Calculated Debye temperature, longitudinal speed of sound and formation energy for crystals that contain tellurium

For 13 crystals that contain tellurium, the Debye temperature, longitudinal speed of sound and formation energy were calculated with MACE-MPA-0+D3(BJ), using MACE, and the results are collected in the following table.

| crystal | structure | elastic Debye temperature (K) | longitudinal speed of sound (km/s) | formation energy (eV/atom) |
|---|---|---|---|---|
| Sn4TeSeS6 | R3m | 258 | 3.98 | -0.4660 |
| In2Cu2TeS3 | C2 | 229 | 4.14 | -0.4336 |
| Na2Sb2TeSe3 | Pm | 219 | 3.53 | -0.6322 |
| NaLaTe2 | R-3m | 192 | 3.17 | -1.4034 |
| Zn2CdTe3 | Cmc2_1 | 186 | 3.56 | -0.3733 |
| Zn2Cd2TeSe3 | R3m | 180 | 3.48 | -0.5110 |
| Mg5ZnHg2Te4S4 | P1 | 172 | 3.44 | -0.7711 |
| MgCd2Te2Se | Cm | 166 | 3.40 | -0.5923 |
| ZnCd4TeSe4 | R3m | 163 | 3.32 | -0.5224 |
| InAgTeS | P1 | 151 | 3.24 | -0.3135 |
| CdTe | wurtzite | 138 | 3.02 | -0.3579 |
| Ag2HgSiTe4 | I-42m | 136 | 2.97 | -0.0358 |
| Hg7Te5Se2 | Cm | 130 | 2.67 | -0.1182 |

The longitudinal speed of sound is highest for In2Cu2TeS3, at 4.14 km/s, and lowest for Hg7Te5Se2, at 2.67 km/s. As the longitudinal speed of sound increases, the Debye temperature mostly increases too. Not every pair follows this pattern. For Mg5ZnHg2Te4S4 the longitudinal speed of sound is 3.44 km/s and for NaLaTe2 it is 3.17 km/s, so Mg5ZnHg2Te4S4 has the higher longitudinal speed of sound, yet the Debye temperature of Mg5ZnHg2Te4S4, 172 K, is lower than the 192 K of NaLaTe2. The 4 crystals that contain sulfur have a mean longitudinal speed of sound of 3.70 km/s, while the others have one of 3.24 km/s.

Whether all of these crystals can actually be made is not shown by calculations of this kind, and some of them exist only on paper.